# Crystals that contain fluorine: density, mean nearest-neighbour distance and band gap

We run CP2K with PBE+D3(BJ) on 10 crystals that contain fluorine and report their calculated density, mean nearest-neighbour distance and band gap in the table.

\begin{tabular}{lrrrr}
\hline
crystal & structure & density (g/cm³) & mean nearest-neighbour distance (Å) & band gap (eV) \\
\hline
SrHF & half-Heusler & 3.6 & 2.522 & 4.579 \\
K2BiSbF12 & Cmmm & 3.7 & 2.077 & 2.809 \\
AgF2 & P2\_1/c & 5.3 & 2.103 & 0.000 \\
AgF2 & rutile & 5.4 & 2.080 & 0.000 \\
AgF2 & Pbca & 5.6 & 2.123 & 0.000 \\
Ba2SrPbI2Cl2F4 & Pm & 5.3 & 2.808 & 3.852 \\
Rb2ClF & Pma2 & 2.9 & 2.912 & 4.715 \\
CaF2 & fluorite & 3.1 & 2.377 & 7.165 \\
Ag4AsF & R-3m & 8.5 & 2.492 & 0.000 \\
RbK3Cl2F2 & Pm & 2.3 & 2.757 & 5.063 \\
\hline
\end{tabular}

Crystals with a higher density mostly have a smaller band gap. An exception is Ba2SrPbI2Cl2F4, whose density of 5.3 g/cm³ is higher than that of K2BiSbF12 (3.7 g/cm³), while its band gap, 3.852 eV, is larger than that of K2BiSbF12, 2.809 eV.